Minimum direct gap, density and mean nearest-neighbour distance of crystals of two elements

Calculated data: minimum direct gap, density and mean nearest-neighbour distance of 14 crystals of two elements. Method: LAK. Program: VASP.

```
crystal    structure  minimum direct gap (eV)  density (g/cm³)  mean nearest-neighbour distance (Å)
RbBr       rock salt                      4.8            3.377                               3.4387
Na3Sb       P6_3/mmc                      1.2            2.716                               3.1023
CsF        rock salt                      6.0            4.652                               3.0042
MgTe     zinc blende                      3.2            3.642                               2.8228
KF         rock salt                      6.7            2.615                               2.6423
RuAs2           Pnnm                      1.0            7.926                               2.4972
La2O3          P-3m1                      4.4            6.377                               2.4571
Si5Sn          I-4m2                      0.8            3.150                               2.4241
Si2Ge           Imm2                      1.7            3.326                               2.3844
GeO2            Pa-3                      2.0            6.596                               1.9299
WO3           P6/mmm                      1.9            6.326                               1.9120
Si3C5          P-43m                      2.3            3.240                               1.7520
B6O             R-3m                      2.3            2.595                               1.5842
BN          wurtzite                      9.2            3.448                               1.5677
```

Minimum direct gap says little about mean nearest-neighbour distance in this set. No clear pattern shows. The mean nearest-neighbour distance of RbBr is 3.4387 Å, the largest here. The mean nearest-neighbour distance of BN is 1.5677 Å, the smallest here.